## Computed net spin moments per atom for a set of crystals of three elements

We calculated the net spin moments per atom of 15 crystals of three elements with PBE, using SIESTA, and the results are collected in the following table. Structural relaxation had been carried out beforehand using PBEsol. Only the mean atomic mass is taken directly from the formula rather than from the calculations.

| crystal | structure | net moment per atom (μB) | mean atomic mass (u) |
|---|---|---|---|
| VW2N3 | Immm | 0.00 | 76.77 |
| NaMnO2 | C2/m | 0.00 | 27.48 |
| TiAl3O6 | R3 | 0.10 | 22.48 |
| Ti3CrN4 | C2/m | 0.14 | 31.45 |
| CoAgSn | I4/mmm | 0.21 | 95.17 |
| FeWSi2 | Amm2 | 0.25 | 73.96 |
| Cr2FeO4 | spinel | 0.29 | 31.98 |
| MnCoS2 | P-3m1 | 0.57 | 44.50 |
| Co2NiGe | Heusler | 0.60 | 62.30 |
| MnRu2Si | Heusler | 0.75 | 71.29 |
| CdCoO2 | R-3m | 0.76 | 50.84 |
| MnCO3 | R-3c | 1.00 | 22.99 |
| MnAlPt2 | Heusler | 1.05 | 118.02 |
| MnCoNi6 | P4/mmm | 1.12 | 58.25 |
| Mn2Co2N | Cmmm | 1.36 | 48.35 |

Within this set, the net spin moment per atom does not vary in any consistent way with the mean atomic mass. The mean net spin moment per atom is 0.84 μB for the 7 crystals that contain manganese and 0.29 μB for the rest of the set.